**Calculated density of states near the Fermi level and density for crystals of two elements**

The values in the following table are the density of states near the Fermi level and density of 9 crystals of two elements. I obtained them from rSCAN calculations carried out in GPAW 26.7.0.

```
crystal    structure  DOS within 0.2 eV of the Fermi level (states/eV per atom)  density (g/cm³)
CoSi     zinc blende                                                       0.46            4.462
FeO        rock salt                                                       0.58            6.112
CdTe       rock salt                                                       0.35            7.113
LaZn5         P6/mmm                                                       0.36            7.265
NbC          WC type                                                       0.78            7.580
PdSb       NiAs type                                                       0.41            9.179
Cu2Rh      CdI2 type                                                       0.83           10.159
VPd3      Cu3Au type                                                       0.82           10.515
LuRu       CsCl type                                                       0.88           12.581
```

I see a general tendency for the density to be higher in crystals whose density of states near the Fermi level is higher. Compare CoSi and CdTe. Although the density of states near the Fermi level of CoSi (0.46 states/eV per atom) is higher than that of CdTe (0.35 states/eV per atom), the density of CoSi (4.462 g/cm³) is lower than that of CdTe (7.113 g/cm³).